A table of basal-plane thermal expansion coefficient at 300 K and Debye temperature for crystals of space group P-3m1

Below are calculated values of the basal-plane thermal expansion coefficient at 300 K and Debye temperature for 13 crystals of space group P-3m1, obtained with PET-OMAD-S in UPET 0.3.1.

```
crystal   basal-plane thermal expansion coefficient at 300 K (×10⁻⁶/K)  elastic Debye temperature (K)
TiAl                                                            −16.28                            504
Sn3Te2S                                                           2.21                            209
Hf2TaC2N                                                          5.53                            515
Hf2TaC3                                                           6.00                            519
Zr2TaC2N                                                          6.12                            590
Ti2TaC2N                                                          7.31                            680
TiTaN2                                                            7.56                            606
ScIn2N3                                                          11.12                            537
CaBe2As2                                                         11.91                            439
HfMoC2                                                           12.12                            550
Cd2SnS3                                                          12.30                            268
Ga3Ni2                                                           16.10                            390
MgPb2Se3                                                         58.10                            217
```

No consistent trend links the Debye temperature to the basal-plane thermal expansion coefficient at 300 K in these data. The basal-plane thermal expansion coefficient at 300 K is largest for MgPb2Se3 (58.10 ×10⁻⁶/K) and smallest for TiAl (-16.28 ×10⁻⁶/K). The mean basal-plane thermal expansion coefficient at 300 K is -0.47 ×10⁻⁶/K among the 3 crystals that contain titanium and 14.15 ×10⁻⁶/K among those that do not.